Listed are 6 elemental crystals with their Young's modulus, maximum zone-centre phonon frequency without LO shift and Poisson's ratio, each calculated with LDA in GPAW 26.7.0.

| crystal | Young's modulus (GPa) | max. phonon at Γ, no LO shift (cm⁻¹) | Poisson's ratio |
|---|---|---|---|
| Se (P3_121) | 63.6 | 197.91 | 0.2345 |
| Ti (P6/mmm) | 159.8 | 224.65 | 0.2947 |
| Al (P6_3/mmc) | 81.2 | 321.43 | 0.3382 |
| Si (diamond) | 155.4 | 513.57 | 0.2321 |
| C (diamond) | 1183.9 | 1324.67 | 0.0820 |
| C (R-3m) | 297.3 | 1598.92 | 0.2109 |

As a tendency, crystals whose maximum zone-centre phonon frequency without LO shift is higher also have a higher Young's modulus. A counterexample is Al, whose maximum zone-centre phonon frequency without LO shift of 321.43 cm⁻¹ is higher than the 224.65 cm⁻¹ of Ti, while its Young's modulus, 81.2 GPa, is lower than the 159.8 GPa found for Ti. The maximum zone-centre phonon frequency without LO shift of C (R-3m), 1598.92 cm⁻¹, is the highest in the table, and that of Se, 197.91 cm⁻¹, is the lowest.